### Crystals of two elements: densities of states near the Fermi level

I run LDA (VWN) calculations in FLEUR MaX-R8.1 for 17 crystals of two elements, and the table shows the resulting densities of states near the Fermi level. I relaxed the crystal structures beforehand with PBE, a different method from the one behind these values. I include the mean atomic mass for comparison, but it comes straight from the formula, not from the calculations.

| crystal | mean atomic mass (u) | DOS within 0.2 eV of the Fermi level (states/eV per atom) |
|---|---|---|
| Al2Cu (antifluorite) | 39.17 | 0.29 |
| Fe3Pd (Cu3Au type) | 68.49 | 1.17 |
| Cr2Al (I4/mmm) | 43.66 | 0.89 |
| W3Mo (Fm-3m) | 161.87 | 0.53 |
| Al5Ir (C2/m) | 54.52 | 0.33 |
| NiSi (P2_13) | 43.39 | 0.34 |
| SrSi (Cmcm) | 57.85 | 0.39 |
| FeS (Pnma) | 43.95 | 0.73 |
| Ir2N (P6_3/mmc) | 132.82 | 0.94 |
| Re2N (P6_3/mmc) | 128.81 | 0.38 |
| Cu3Pt (Cu3Au type) | 96.43 | 0.45 |
| MnZn3 (Cu3Au type) | 62.77 | 0.60 |
| La3Sn (Cu3Au type) | 133.86 | 1.38 |
| PtGe (Pnma) | 133.86 | 0.27 |
| TiAl (WC type) | 37.42 | 1.30 |
| MnCu5 (P2/m) | 62.11 | 0.48 |
| WO2 (P4_2/mnm) | 71.95 | 0.27 |

Ir2N and PtGe have nearly the same mean atomic mass, 132.82 u and 133.86 u, but their density of states near the Fermi level differs clearly: 0.94 states/eV per atom against 0.27 states/eV per atom. In this table, the density of states near the Fermi level does not follow the mean atomic mass in any clear way.